### Calculated density of states near the Fermi level and lattice parameter c of crystals with the wurtzite structure

SIESTA calculations with PBE gave the density of states near the Fermi level and lattice parameter c of the 8 crystals with the wurtzite structure in the table.

```
crystal	DOS within 0.2 eV of the Fermi level (states/eV per atom)	c (Å)
CdAs	0.545	8.12
RhGe	0.580	7.07
PtSi	0.330	7.04
CrSe	0.720	6.96
WN	0.699	6.47
CuS	0.817	6.30
TaN	0.207	6.11
NbN	0.298	6.03
```

The table shows no clear relation between lattice parameter c and density of states near the Fermi level. Averaged over the 3 crystals that contain nitrogen, the density of states near the Fermi level is 0.401 states/eV per atom, against 0.598 states/eV per atom for the rest.